We calculated maximum shift of a host atom and gap between filled and empty levels for 9 point defects in crystals that contain zirconium. The method was PBEsol. The program was VASP. The results are listed below.

```
crystal    crystal structure                                                                       defect  max. shift of a host atom (Å)  gap between filled and empty levels (eV)
ZrMnO3                   R3c                                                 Mn vacancy, cell of 39 atoms                           0.27                                       0.4
ZrSiS                   Cmme  Si-on-S antisite, +1.6% biaxial strain in the (110) plane, cell of 24 atoms                           0.06                                       0.0
BaZr2PbO6               Amm2                                            Pb interstitial, cell of 31 atoms                           1.10                                       0.2
ZrSiTe                P4/nmm                                                 Si vacancy, cell of 23 atoms                           0.08                                       0.0
Li2ZrTeO6                 R3                                          Zr-on-Te antisite, cell of 40 atoms                           0.19                                       0.0
ZrZnO3                   R3c                                          Zr-on-Zn antisite, cell of 40 atoms                           0.10                                       0.1
ZrHfO4                  P2_1                                          Zr-on-Hf antisite, cell of 24 atoms                           0.02                                       4.0
ZrTi3O8                   Cm                            Zr-on-Ti antisite (site 3 of 3), cell of 36 atoms                           0.13                                       2.4
ZrHfN2F2               P-4m2                                            Zr interstitial, cell of 25 atoms                           0.14                                       1.3
```

Sorting by maximum shift of a host atom gives no clear order in gap between filled and empty levels. The maximum shift of a host atom ranges from 0.02 Å for the Zr-on-Hf antisite in ZrHfO4 to 1.10 Å for the Pb interstitial in BaZr2PbO6.